# The mean nearest-neighbour distance and density of states near the Fermi level of crystals that contain carbon, as calculated

For 10 crystals that contain carbon, I calculated the mean nearest-neighbour distance and density of states near the Fermi level with PBEsol in ABINIT, and the results are in the table below. As for the mean atomic mass, that is taken from the formula rather than calculated.

| crystal | structure | mean nearest-neighbour distance (Å) | mean atomic mass (u) | DOS within 0.2 eV of the Fermi level (states/eV per atom) |
|---|---|---|---|---|
| SiC | WC type | 2.081 | 20.0 | 0.29 |
| Sc3AlC | Pm-3m | 2.420 | 34.8 | 0.23 |
| V4C3O | Cmmm | 2.019 | 32.0 | 0.49 |
| Ta2CN | P3m1 | 2.027 | 97.0 | 0.58 |
| Hf2TiC3 | Immm | 2.236 | 73.5 | 0.15 |
| Ta3Nb2C5 | R-3m | 2.219 | 78.9 | 0.34 |
| Si3Ge2C | P3m1 | 2.145 | 40.3 | 0.14 |
| Ti3AlC | Pm-3m | 2.242 | 36.5 | 0.58 |
| WC | rock salt | 2.175 | 97.9 | 0.52 |
| VMoSi2C4 | P3m1 | 1.901 | 31.4 | 0.45 |

The density of states near the Fermi level and the mean atomic mass don't seem to be related in any clear way here.